This table covers 10 crystals of space group R3 that contain oxygen. Listed are elastic constant C33, elastic constant C44, mean nearest-neighbour distance and transverse speed of sound, calculated at the SevenNet-l3i5 level with SevenNet.

| crystal | C33 (GPa) | C44 (GPa) | mean nearest-neighbour distance (Å) | transverse speed of sound (km/s) |
|---|---|---|---|---|
| Lu2AlGaO6 | 267.64 | 75.4 | 1.992 | 2.969 |
| YAlIn2O6 | 183.29 | 65.6 | 2.027 | 3.347 |
| Li2PbTeO6 | 180.08 | 64.9 | 1.993 | 3.061 |
| ZrTiNi2O6 | 206.09 | 58.4 | 1.980 | 3.385 |
| YScAlBiO6 | 172.93 | 57.7 | 2.050 | 3.114 |
| ScRuBi2O6 | 112.43 | 49.5 | 2.140 | 2.176 |
| MgZnGe2O6 | 254.63 | 47.2 | 1.924 | 3.622 |
| HfTiInCuO6 | 140.99 | 34.3 | 2.005 | 2.593 |
| BaHfFe2O6 | 157.55 | 32.8 | 2.058 | 2.642 |
| ScTiBi2O6 | 60.89 | 31.6 | 2.091 | 2.030 |

In most pairs of crystals, the one with the higher elastic constant C33 has the smaller mean nearest-neighbour distance. YScAlBiO6 and HfTiInCuO6 do not fit this pattern. Elastic constant C33 is higher for YScAlBiO6 (172.93 GPa against 140.99 GPa), while its mean nearest-neighbour distance is larger (2.050 Å against 2.005 Å). The largest mean nearest-neighbour distance in the table belongs to ScRuBi2O6 at 2.140 Å, the smallest to MgZnGe2O6 at 1.924 Å.